Calculated electron affinity, band gap and ionisation energy for films with (100) faces

The unnamed code was used to calculate the electron affinity, band gap and ionisation energy of 10 films with (100) faces with HISS, and the results were entered in the table. Before these calculations, all structures had been relaxed using HSE06.

| crystal | crystal structure | film | electron affinity (eV) | band gap (eV) | ionisation energy (eV) |
|---|---|---|---|---|---|
| ZnP2(100) | Pna2_1 | 18.4 Å | 3.2 | 2.44 | 5.65 |
| CdHg2Se2S(100) | Cmc2_1 | 12.8 Å | 4.6 | 1.86 | 6.47 |
| SrS3(100) | Aea2 | 10.1 Å | 2.8 | 2.58 | 5.43 |
| Sr2MgSb2(100) | Cmc2_1 | 7.1 Å | 3.2 | 0.89 | 4.12 |
| TaZn2N3(100) | Cmc2_1 | 9.7 Å | 2.7 | 4.00 | 6.66 |
| Ba2HfSe4(100) | I4/mmm | 10.2 Å | 3.0 | 2.28 | 5.25 |
| Cd3Hg2SeS4(100) | I-4m2 | 4.2 Å | 3.7 | 2.62 | 6.29 |
| Ag3AsS4(100) | Pmn2_1 | 3.9 Å | 3.3 | 3.21 | 6.47 |
| Mg2CdSeS2(100) | Cmc2_1 | 6.2 Å | 2.9 | 4.11 | 7.05 |
| CdSn4Se5(100) | I4/m | 9.3 Å | 3.6 | 1.17 | 4.77 |

Crystals with a larger band gap tended to have a higher ionisation energy as well. The tendency did not hold for SrS3(100) and CdHg2Se2S(100). With a larger band gap (2.58 eV against 1.86 eV), SrS3(100) nevertheless had the lower ionisation energy of the two (5.43 eV against 6.47 eV). Of the crystals listed, Mg2CdSeS2(100) had the highest ionisation energy, 7.05 eV, and Sr2MgSb2(100) had the lowest ionisation energy, 4.12 eV.